## Calculated mean nearest-neighbour distance and density for crystals of space group I4/mmm

The table lists mean nearest-neighbour distance and density for 11 crystals of space group I4/mmm, calculated with PET-OMat-S in UPET. Mean atomic masses follow from the chemical formulas and are not results of the calculations.

\begin{tabular}{lrrr}
\hline
crystal & mean nearest-neighbour distance (Å) & density (g/cm³) & mean atomic mass (u) \\
\hline
Fe4CoPt3 & 2.624 & 13.5 & 108.4 \\
Sc3Al2N5 & 2.122 & 4.1 & 25.9 \\
Sm2TeO2 & 2.550 & 7.4 & 92.1 \\
Co3Ni2Pt2 & 2.519 & 13.1 & 97.8 \\
K2CuF4 & 2.197 & 3.2 & 31.1 \\
NbNi3 & 2.574 & 9.0 & 67.2 \\
Zr4HfN5 & 2.279 & 8.5 & 61.3 \\
FePt2 & 2.660 & 17.0 & 148.7 \\
CaNi2P2 & 2.427 & 5.1 & 43.9 \\
IrRe3 & 2.757 & 21.0 & 187.7 \\
Pb5Te4Se & 3.201 & 7.8 & 162.5 \\
\hline
\end{tabular}

The mean nearest-neighbour distance is largest for Pb5Te4Se, at 3.201 Å, and smallest for Sc3Al2N5, at 2.122 Å. Crystals with a larger mean nearest-neighbour distance mostly have a higher mean atomic mass. NbNi3 departs from this. Its mean nearest-neighbour distance is larger than that of Co3Ni2Pt2 (2.574 Å against 2.519 Å), yet its mean atomic mass is lower (67.2 u against 97.8 u).